## Crystals of space group Pm: shear modulus and Debye temperature

The shear modulus and Debye temperature given here for 11 crystals of space group Pm are computed values. They come from r2SCAN calculations carried out with VASP 6.6.1. The mean atomic mass is not a calculated result. It follows directly from the chemical formula.

| crystal | shear modulus (GPa) | elastic Debye temperature (K) | mean atomic mass (u) |
|---|---|---|---|
| AlIn3N4 | 68.95 | 456.4 | 53.4 |
| Si7Ge | 67.26 | 596.8 | 33.7 |
| Si7Sn | 59.97 | 526.5 | 39.4 |
| Si7Pb | 53.10 | 439.8 | 50.5 |
| Al3GaP4 | 51.95 | 522.5 | 34.3 |
| GaAl3As4 | 44.61 | 384.8 | 56.3 |
| Al3GaSbAs2P | 43.43 | 380.6 | 56.7 |
| AlGaIn2P4 | 42.37 | 375.9 | 56.3 |
| Al3GaSbAs3 | 40.53 | 352.9 | 62.1 |
| AlGaSbAs | 38.34 | 319.0 | 73.3 |
| Ag6AsPSe8 | 11.80 | 164.2 | 86.6 |

Debye temperature and mean atomic mass tend to move in opposite directions. Where the Debye temperature is higher, the mean atomic mass is usually lower. AlIn3N4 and Si7Pb run against this trend. AlIn3N4 has the higher Debye temperature (456.4 K against 439.8 K). Yet its mean atomic mass is higher, at 53.4 u against 50.5 u. For Si7Ge 596.8 K, Si7Sn 526.5 K, Si7Pb 439.8 K, the Debye temperature decreases monotonically. The only change along the series is one element descending its group.